# Niobium-doped crystals that contain silicon: change in volume per atom, density of states near the Fermi level and substitution energy

The change in volume per atom, density of states near the Fermi level and substitution energy given here for 9 niobium-doped crystals that contain silicon are results of r2SCAN calculations carried out with VASP.

| crystal | crystal structure | defect | change in volume (%) | DOS within 0.4 eV of the Fermi level (states/eV per atom) | substitution energy (eV) |
|---|---|---|---|---|---|
| Ta3SiGe5 | C2 | Nb-doped, cell of 27 atoms | 0.0 | 0.3 | -0.4 |
| TaSiAs | P4/nmm | Nb-doped, cell of 24 atoms | 0.1 | 0.2 | -0.3 |
| ZrTiSi4 | F222 | Nb-doped, cell of 36 atoms | -1.2 | 0.3 | -0.3 |
| Ta2Si | I4/mcm | Nb-doped, cell of 24 atoms | 0.1 | 0.5 | -0.1 |
| TaSiC2 | P3m1 | Nb-doped, cell of 36 atoms | 0.0 | 0.4 | 0.1 |
| Ti5Si3 | P6_3/mcm | Nb-doped, cell of 32 atoms | 0.5 | 0.6 | 0.2 |
| HfTi7Si8 | Pm | Nb-doped, cell of 32 atoms | 0.2 | 0.4 | 0.2 |
| TiSi | Cmmm | Nb-doped, cell of 32 atoms | 0.6 | 0.6 | 0.4 |
| CoSi2 | fluorite | Nb-doped, cell of 24 atoms | 2.9 | 0.4 | 0.6 |

A tendency is seen for the substitution energy to be higher in crystals whose change in volume per atom is larger. An exception is Nb-doped TaSiAs: its change in volume per atom is larger than that of Nb-doped TaSiC2 (0.1 % against 0.0 %), yet its substitution energy is lower (-0.3 eV against 0.1 eV). Among the crystals listed, the change in volume per atom is largest for Nb-doped CoSi2 at 2.9 % and smallest for Nb-doped ZrTiSi4 at -1.2 %. The energies listed are for neutral defects. Atoms are taken as exchanged with the pure elements.